The table lists the longitudinal speed of sound and elastic constant C12 of 7 crystals of space group P6/mmm that contain boron. All values were calculated with r2SCAN in VASP.

| crystal | longitudinal speed of sound (km/s) | C12 (GPa) |
|---|---|---|
| ThRu3B2 | 5.84 | 179.76 |
| ThLaRu6B4 | 5.96 | 178.27 |
| CrB2 | 9.93 | 135.45 |
| NbB2 | 9.18 | 127.47 |
| TiNbB4 | 10.31 | 90.45 |
| ZrB2 | 9.62 | 55.03 |
| ScB2 | 11.30 | 46.98 |

In the table, the elastic constant C12 ranges from 46.98 GPa for ScB2 to 179.76 GPa for ThRu3B2. So ThRu3B2 has the highest elastic constant C12 and ScB2 the lowest elastic constant C12. The elastic constant C12 and the longitudinal speed of sound tend to move in opposite directions. A crystal with a higher elastic constant C12 usually has a lower longitudinal speed of sound. Compare CrB2 with NbB2. The elastic constant C12 is higher for CrB2 (135.45 GPa) than for NbB2 (127.47 GPa). But the longitudinal speed of sound of CrB2 (9.93 km/s) is higher than that of NbB2 (9.18 km/s).